Crystals that contain magnesium: band gap, formation energy and mean nearest-neighbour distance

Listed here are 6 crystals that contain magnesium with their band gap, formation energy and mean nearest-neighbour distance, as calculated with PBE+D4 in CP2K. Mean atomic masses are taken from the formula of each crystal. They are not calculated results.

| crystal | band gap (eV) | formation energy (eV/atom) | mean atomic mass (u) | mean nearest-neighbour distance (Å) |
|---|---|---|---|---|
| MgZnH4O4 (P2/m) | 2.9 | -1.461 | 15.8 | 1.21 |
| MgSiN2 (R3m) | 1.6 | -0.916 | 20.1 | 1.79 |
| MgO (P6_3/mmc) | 3.1 | -2.588 | 20.2 | 2.03 |
| Na5Mg (P-62m) | 0.0 | 0.041 | 23.2 | 3.56 |
| MgHgS2 (P-4m2) | 1.1 | -0.860 | 72.3 | 2.49 |
| Mg4ZnCd3Te8 (R3m) | 1.2 | -0.646 | 95.0 | 2.76 |

No crystal here exceeds the band gap of MgO, which is 3.1 eV, and none falls below that of Na5Mg, which is 0.0 eV. I see a general tendency for the formation energy to be lower in crystals whose band gap is larger. The tendency does not hold for Mg4ZnCd3Te8 and MgHgS2: with 1.2 eV the band gap of Mg4ZnCd3Te8 is larger than the 1.1 eV of MgHgS2, while the formation energy of Mg4ZnCd3Te8, -0.646 eV/atom, is higher than that of MgHgS2, -0.860 eV/atom.